Calculated values of band gaps for crystals of space group R3m

Using GPAW, PBE0@PBE calculations were carried out for 17 crystals of space group R3m. The table holds their calculated band gaps. The calculations used structures relaxed beforehand with r2SCAN. The mean atomic mass in the table was not a calculated result but followed from the formula.

```
crystal    mean atomic mass (u)  band gap (eV)
KNO3                       20.2           5.96
Tl3AsSe3                  132.1           1.89
ZrSiC2                     35.8           2.44
BeHgS2                     68.4           2.47
ZnHgS2                     82.5           2.01
K2TaNbO6                   44.8           4.66
Zn3CdSe3S                  72.2           2.82
NaCNO                      16.3           6.71
LiCNO                      12.2           7.05
GaAlAs2                    61.6           2.24
KPO3                       23.6           5.89
B2SbAs                     54.6           1.88
CdHgS2                     94.3           1.66
HfSiC2                     57.6           2.73
Bi3AsSe3                  134.1           2.21
KNbSe3                     73.8           1.72
AgNO3                      34.0           4.32
```

- Across the table, the band gap ranged from 1.66 eV for CdHgS2 to 7.05 eV for LiCNO.
- Crystals with a larger band gap mostly had a lower mean atomic mass.
- Against this, Zn3CdSe3S had a larger band gap than B2SbAs (2.82 eV and 1.88 eV), while its mean atomic mass was higher (72.2 u and 54.6 u).
- The band gap hardly differed between Tl3AsSe3 (1.89 eV) and B2SbAs (1.88 eV), while the mean atomic mass did: 132.1 u against 54.6 u.